In this section we compare 10 crystals that contain scandium. With RPBE in Quantum ESPRESSO 7.5, we calculate their mean nearest-neighbour distance, band gap and density, which the table lists. We do not calculate the mean atomic mass. We take it from the formula of each crystal. Compared with measurements, band gaps from RPBE usually come out smaller.

```
crystal	structure	mean nearest-neighbour distance (Å)	band gap (eV)	mean atomic mass (u)	density (g/cm³)
ScNi2	cubic Laves	2.6145	0.0	54.11	6.31
ScInN2	P4/mmm	2.3119	0.4	46.95	6.23
Sc2CdO4	spinel	2.1619	2.8	38.05	4.62
ScGaN2	P3m1	2.0203	2.1	35.67	4.40
ScAlN2	R-3m	2.1387	0.9	24.99	4.09
ScAlO3	R-3c	1.9446	4.0	23.99	4.01
Ca2Sc2As2C	P-6m2	2.6239	0.0	47.42	3.27
ScAlN2	P-4m2	1.9877	2.2	24.99	3.27
ScAlN2	P3m1	1.9620	3.2	24.99	3.25
ScBe5	P6/mmm	2.2809	0.0	15.00	2.33
```

Sc2CdO4 and ScAlN2 (R-3m) have nearly the same mean nearest-neighbour distance (2.1619 Å and 2.1387 Å), but their band gaps differ clearly (2.8 eV and 0.9 eV). Most crystals follow one pattern here: the larger the mean nearest-neighbour distance, the smaller the band gap.

The trend breaks for Sc2CdO4 and ScGaN2. Although the mean nearest-neighbour distance of Sc2CdO4 is larger (2.1619 Å, compared with 2.0203 Å for ScGaN2), the band gap of Sc2CdO4 is larger (2.8 eV, compared with 2.1 eV). If we split the table, the 4 crystals that contain aluminium reach a mean band gap of 2.6 eV, and the rest reach 0.9 eV.